Below you'll find the band gap and effective electron mass of 13 crystals that contain oxygen. Everything was calculated in GPAW 26.7.0 at the PBEsol level. The structures themselves were relaxed beforehand with PBE. Just to be clear, the mean atomic mass comes from the formula, not from the calculations.

| crystal | band gap (eV) | mean atomic mass (u) | electron mass (mₑ) |
|---|---|---|---|
| CaCO3 (R-3c) | 4.963 | 20.02 | 1.7 |
| Sc2O3 (R-3c) | 4.102 | 27.58 | 1.7 |
| SiO2 (P3_221) | 5.615 | 20.03 | 1.2 |
| HfTiZn2O6 (C2/m) | 2.228 | 45.31 | 1.2 |
| La2Al3BiO9 (Cmmm) | 2.980 | 47.45 | 0.7 |
| CsLi3O2 (P-3m1) | 1.966 | 30.95 | 0.5 |
| KBiO3 (R-3) | 1.217 | 59.21 | 0.5 |
| Ca2TaAlO6 (P4/mmm) | 1.634 | 38.41 | 0.4 |
| BaNb2Bi2O11 (R-3m) | 0.712 | 57.32 | 0.3 |
| SiGeO4 (Pmmm) | 2.557 | 27.45 | 0.3 |
| Mg4ZnO5 (I4/m) | 3.072 | 24.26 | 0.3 |
| Mg5ZnO6 (Cmmm) | 2.593 | 23.57 | 0.3 |
| AlIn3O6 (Cm) | 1.244 | 46.74 | 0.2 |

Crystals with a larger band gap mostly have a lower mean atomic mass. La2Al3BiO9 and CsLi3O2 don't follow the trend. The band gap of La2Al3BiO9 is 2.980 eV, that of CsLi3O2 1.966 eV, yet La2Al3BiO9 has the higher mean atomic mass: 47.45 u against 30.95 u.

Compare Sc2O3 with Mg5ZnO6 as well: Sc2O3 has a larger band gap, 4.102 eV against 2.593 eV, and still its mean atomic mass of 27.58 u is higher than the 23.57 u we get for Mg5ZnO6. If you split off the 3 crystals that contain bismuth, their average band gap is 1.636 eV, compared with 2.997 eV for the others. SiO2 has the largest band gap here, 5.615 eV. At the other end is BaNb2Bi2O11, with 0.712 eV.